### Computed mean nearest-neighbour distance and minimum direct gap for crystals that contain gallium

The mean nearest-neighbour distance and minimum direct gap in this table came from PBE calculations run in Quantum ESPRESSO, one for each of the 11 crystals that contain gallium.

\begin{tabular}{lrrr}
\hline
crystal & structure & mean nearest-neighbour distance (Å) & minimum direct gap (eV) \\
\hline
AlGaInAs3 & Imm2 & 2.523 & 0.266 \\
GaInO3 & I4/mcm & 2.010 & 0.473 \\
Al2GaIn3Cu6O12 & P-31m & 1.920 & 0.623 \\
YSc2GaN4 & I-4m2 & 2.244 & 0.686 \\
CaGa2P2 & P6\_3/mmc & 2.544 & 0.688 \\
VGaSi2O8 & I-4m2 & 1.687 & 1.399 \\
Ga3NO3 & R-3m & 1.942 & 1.714 \\
AlGa2P3 & Imm2 & 2.382 & 1.961 \\
ScAl2Ga3N6 & P3m1 & 1.950 & 2.488 \\
Ga2O3 & P-3m1 & 1.966 & 2.587 \\
BaNaGaF6 & P312 & 2.054 & 6.047 \\
\hline
\end{tabular}

Knowing the minimum direct gap of a crystal in this set told us little about its mean nearest-neighbour distance. We grouped together the 3 crystals that contain indium. Their minimum direct gap averaged 0.454 eV, while the other crystals averaged 2.196 eV. BaNaGaF6 stood out with the largest minimum direct gap of the set, 6.047 eV, and AlGaInAs3 with the smallest minimum direct gap, 0.266 eV.